### Calculated density and volume per atom for crystals that contain ruthenium

The density and volume per atom of 11 crystals that contain ruthenium were calculated with CHGNet 0.3.0, using the chgnet package, and are collected in the table. The mean atomic mass requires no calculation, since it is fixed by the chemical formula.

| crystal | structure | mean atomic mass (u) | density (g/cm³) | volume per atom (Å³) |
|---|---|---|---|---|
| SrTiRu2O6 | P4/mmm | 43.4 | 6.13 | 11.753 |
| Co2NiRu2Si10 | R3m | 44.0 | 5.27 | 13.855 |
| V3Co2RuSi3 | Imm2 | 50.7 | 5.71 | 14.726 |
| Ba2TiRuO6 | P4/mmm | 52.0 | 6.52 | 13.236 |
| ZrRuN2 | R-3m | 55.1 | 8.18 | 11.182 |
| VIr2RuO8 | Cmm2 | 55.4 | 8.52 | 10.788 |
| CoNiRu | P2_1/m | 72.9 | 10.12 | 11.959 |
| FeRu | CsCl type | 78.5 | 10.17 | 12.814 |
| NbAlRu2 | P4/mmm | 80.5 | 9.02 | 14.817 |
| RuGe | CsCl type | 86.8 | 10.17 | 14.177 |
| NiRu3 | Pmm2 | 90.5 | 11.32 | 13.278 |

The table reveals no consistent connection between volume per atom and mean atomic mass. V3Co2RuSi3 and NbAlRu2 have nearly the same volume per atom (14.726 Å³ and 14.817 Å³), but their mean atomic mass differs clearly: 50.7 u against 80.5 u. For the 3 crystals that contain oxygen, the volume per atom averages 11.926 Å³. The other crystals average 13.351 Å³. The volume per atom of NbAlRu2, 14.817 Å³, is the largest volume per atom in the set. At the other end lies VIr2RuO8, with 10.788 Å³. Whether each of these crystals can actually be made is not shown by such calculations. Some are known only on paper.